### Overview of density, band gap and mean nearest-neighbour distance for crystals of space group Cm

Here we collect 6 crystals of space group Cm and their density, band gap and mean nearest-neighbour distance. Every value was calculated with MS2, using GPAW.

```
crystal,density (g/cm³),band gap (eV),mean nearest-neighbour distance (Å)
Si3Ge2PbC2,5.3,0.00,2.0952
Zn4TeSeS2,5.0,1.28,2.3925
GaAlAs2,4.5,1.50,2.4571
AlGa2Sb2As,5.0,0.46,2.5450
Cd4TeSeS2,5.3,0.78,2.5939
Hg4TeSeS2,7.7,0.00,2.6179
```

On the whole, the density and the band gap move in opposite directions: a higher density tends to come with a smaller band gap. Cd4TeSeS2 and AlGa2Sb2As do not follow this. The density of Cd4TeSeS2 is higher (5.3 g/cm³ versus 5.0 g/cm³), but its band gap of 0.78 eV is larger than the 0.46 eV of AlGa2Sb2As. Down the group, the band gap drops step by step: Zn4TeSeS2 1.28 eV, Cd4TeSeS2 0.78 eV, Hg4TeSeS2 0.00 eV.